We start from a table of 14 crystals that contain oxygen. The columns give the density and mean nearest-neighbour distance, which were obtained from PET-OMat-S+D3(BJ) calculations run in UPET 0.3.1. The mean atomic mass listed here follows from the formula and does not depend on the calculations.

| crystal | structure | density (g/cm³) | mean atomic mass (u) | mean nearest-neighbour distance (Å) |
|---|---|---|---|---|
| HfGeO4 | I4_1/a | 8.399 | 52.5 | 1.8449 |
| ZrHf3O8 | C2/m | 8.274 | 62.9 | 2.0880 |
| GaAgO2 | R-3m | 7.141 | 52.4 | 2.0331 |
| Zr2HfGeO8 | Amm2 | 7.029 | 46.8 | 1.9644 |
| In2O3 | R3m | 6.720 | 55.5 | 2.1395 |
| ZnGeO3 | R3c | 6.335 | 37.2 | 1.9085 |
| NaCoO2 | R-3m | 5.067 | 28.5 | 2.0309 |
| ZrSiO4 | Cmmm | 4.894 | 30.6 | 1.8547 |
| ScInSiGeO7 | P1 | 4.527 | 33.9 | 1.7633 |
| TiO2 | rutile | 4.208 | 26.6 | 1.9553 |
| Mg2Zn2SiGeO8 | Cm | 4.181 | 29.1 | 1.7828 |
| CrMoSO5 | Pm | 3.151 | 32.5 | 1.7209 |
| Li7NbO6 | R3 | 3.103 | 17.0 | 1.9001 |
| Na2VNO6 | R32 | 2.481 | 20.7 | 1.6382 |

In most rows, the mean atomic mass is higher when the density is higher. This is a tendency rather than a strict rule. An exception appears with NaCoO2 and CrMoSO5. Although NaCoO2 has the higher density (5.067 g/cm³ against 3.151 g/cm³), its mean atomic mass of 28.5 u is lower than the 32.5 u of CrMoSO5. The reason CrMoSO5 is less dense than NaCoO2, despite its heavier atoms, is the volume per atom, 17.12 Å³ for CrMoSO5 against 9.33 Å³ for NaCoO2. The 3 crystals that contain hafnium have a mean density of 7.901 g/cm³. For the others, the mean is 4.710 g/cm³.